Listed here are 20 point defects in crystals that contain germanium together with their maximum shift of a host atom and outward shift of the neighbours, each obtained from a PBEsol calculation in the unnamed plane-wave code.

```
crystal,crystal structure,defect,max. shift of a host atom (Å),mean outward shift of neighbours (Å)
Ge3SnPb2,I-4m2,"Pb vacancy, cell of 29 atoms",0.98,-0.83
Si5GeSn2,R3m,"Sn vacancy (site 3 of 4), cell of 47 atoms",0.86,-0.73
Ge3Sn,P6_3mc,"Ge vacancy (next to 3 Ge and 1 Sn), cell of 31 atoms",1.89,-0.51
Ge7Sn,R3m,"Ge vacancy (site 1 of 7), cell of 31 atoms",0.43,-0.40
Si9GeC4,Cm,"C-on-Si antisite (site 9 of 9), cell of 42 atoms",0.37,-0.37
Si15Ge,Cm,"Si vacancy (site 8 of 15), cell of 47 atoms",0.59,-0.22
HfGeO4,P6_3mc,"Ge-on-Hf antisite, cell of 36 atoms",0.19,-0.18
SiGeSn2,P3m1,"Si-on-Sn antisite (next to 3 Ge and 1 Si), cell of 32 atoms",0.17,-0.17
GePbC2,P3m1,"C-on-Ge antisite (site 2 of 2), cell of 32 atoms",0.55,-0.15
Ti2SiGe,P2_1/m,"Ti vacancy (site 2 of 4), cell of 31 atoms",0.15,-0.07
Ni6Pt2Si3Ge,Pm,"Pt vacancy (next to 7 Ni, 1 Pt and 5 Si), cell of 23 atoms",0.30,-0.06
SiGe7,Pmn2_1,"Si-on-Ge antisite (site 5 of 7), cell of 32 atoms",0.04,-0.04
W3Si5Ge,Fmm2,"Si vacancy (next to 1 Ge, 4 Si and 5 W), cell of 26 atoms",0.14,-0.01
GeSnSeS,R3m,"Se vacancy, cell of 27 atoms",0.44,-0.01
SiGe4SnN8,R3m,"N vacancy (next to 2 Ge, 1 Si and 1 Sn), cell of 27 atoms",0.39,-0.01
MgCoGeO4,Imma,"Mg-on-Co antisite, cell of 28 atoms",0.02,0.01
CaMgSi2Ge2,R3m,"Ge-on-Si antisite (site 1 of 2), cell of 24 atoms",0.07,0.03
FeGe,P2_13,"Ge-on-Fe antisite, cell of 32 atoms",0.21,0.04
LaTiGe2,Cmcm,"La-on-Ti antisite, cell of 32 atoms",0.24,0.14
MgGa2GeN4,I-4,"Mg-on-Ge antisite, cell of 32 atoms",0.16,0.16
```

At 1.89 Å, the maximum shift of a host atom of the Ge vacancy in Ge3Sn is the largest listed here. The smallest value, 0.02 Å, is that of the Mg-on-Co antisite in MgCoGeO4. Where the outward shift of the neighbours is larger, the maximum shift of a host atom is mostly smaller. For the Se vacancy in GeSnSeS (outward shift of the neighbours -0.01 Å, maximum shift of a host atom 0.44 Å) and the Ge-on-Hf antisite in HfGeO4 (outward shift of the neighbours -0.18 Å, maximum shift of a host atom 0.19 Å), the tendency fails: the larger outward shift of the neighbours belongs to the Se vacancy in GeSnSeS, yet its maximum shift of a host atom is larger.